This table summarizes maximum atomic spin moment, gap between filled and empty levels and substitution energy of 11 point defects in crystals that contain hafnium, as computed at the r2SCAN level with GPAW 26.7.0.

```
crystal	crystal structure	defect	max. spin moment of an atom (μB)	gap between filled and empty levels (eV)	substitution energy (eV)
HfO2	Pca2_1	H-doped, cell of 24 atoms	0.166	0.5	6.356
Hf3SnO8	Immm	Al-doped, cell of 24 atoms	0.126	0.0	5.107
ZrHf3O8	I-42m	V-doped, cell of 24 atoms	0.947	0.6	4.052
HfSiC2	R3m	B-doped, cell of 28 atoms	0.098	0.0	3.666
ZrHfGe2O8	I-4	In-doped, cell of 24 atoms	0.085	0.0	2.830
ZrHfO4	I4_1/a	Y-doped, cell of 24 atoms	0.088	0.0	2.567
Zr3HfO8	Amm2	Y-doped, cell of 24 atoms	0.078	0.0	2.459
HfTiS4	Pc	P-doped, cell of 24 atoms	0.214	0.1	2.070
Hf3Si3N8	C2	In-doped, cell of 28 atoms	0.098	0.0	1.931
ZrHfTi2O8	P2	Nb-doped, cell of 24 atoms	0.400	0.0	1.842
HfGe5N8	I-4	Al-doped, cell of 28 atoms	0.038	0.0	-1.586
```

Maximum atomic spin moments range from 0.038 μB for Al-doped HfGe5N8 to 0.947 μB for V-doped ZrHf3O8. A larger maximum atomic spin moment mostly goes with a larger gap between filled and empty levels, though not in every case. An exception is Nb-doped ZrHfTi2O8, whose maximum atomic spin moment of 0.400 μB exceeds that of H-doped HfO2 (0.166 μB), yet whose gap between filled and empty levels (0.0 eV) is smaller than that of H-doped HfO2 (0.5 eV).

Here the defects carry no charge, and their energies assume atoms are exchanged with the pure elements.